Band gaps calculated for crystals with the zinc-blende structure

VASP calculations at the PBE level were carried out for 8 crystals with the zinc-blende structure, and the resulting band gaps are tabulated below. Prior to these calculations, all structures were relaxed using PBEsol. Unlike the other values, the mean atomic mass follows from the chemical formula.

| crystal | band gap (eV) | mean atomic mass (u) |
|---|---|---|
| InN | 0.00 | 64 |
| InAs | 0.00 | 95 |
| InSb | 0.00 | 118 |
| InP | 0.68 | 73 |
| SiC | 1.36 | 20 |
| GaP | 1.58 | 50 |
| ZnS | 2.23 | 49 |
| AlN | 3.31 | 20 |

Crystals with a larger band gap tend to have a lower mean atomic mass. This tendency is not followed by ZnS and SiC. Although ZnS has the larger band gap (2.23 eV against 1.36 eV), its mean atomic mass is higher (49 u against 20 u). The 4 crystals that contain indium have a mean band gap of 0.17 eV, the others one of 2.12 eV.